## Fermi velocity and mean nearest-neighbour distance of crystals of space group P4/mmm

For 9 crystals of space group P4/mmm, we calculated the Fermi velocity and mean nearest-neighbour distance with WC as implemented in SIESTA 5.4.2. The mean atomic mass in the table is not a result of the calculations. It follows directly from the chemical formula.

```
crystal  mean atomic mass (u)  mean Fermi velocity (×10⁵ m/s)  mean nearest-neighbour distance (Å)
NiW                     121.3                           4.200                               2.6342
HfCo2W                  120.0                           2.918                               2.6162
InAgO                    79.6                           5.633                               2.2942
NiRuGe2                  76.3                           4.035                               2.5659
HfNiSi2                  73.3                           5.137                               2.6815
Ti2NiMo                  62.6                           2.937                               2.6472
Al2TeS                   53.4                           8.620                               2.7767
Al3Rh                    46.0                           7.268                               2.6503
ZrTiN2                   41.8                           7.529                               2.2071
```

There is a tendency for the Fermi velocity to be lower where the mean atomic mass is higher. A departure from this pattern appears for InAgO and Ti2NiMo. The mean atomic mass is higher for InAgO (79.6 u) than for Ti2NiMo (62.6 u), yet the Fermi velocity is higher for InAgO (5.633 ×10⁵ m/s) than for Ti2NiMo (2.937 ×10⁵ m/s). Of all crystals listed, Al2TeS has the highest Fermi velocity (8.620 ×10⁵ m/s), while HfCo2W has the lowest Fermi velocity (2.918 ×10⁵ m/s). Averaged over the 4 crystals that contain nickel, the Fermi velocity is 4.077 ×10⁵ m/s, against 6.394 ×10⁵ m/s for the rest.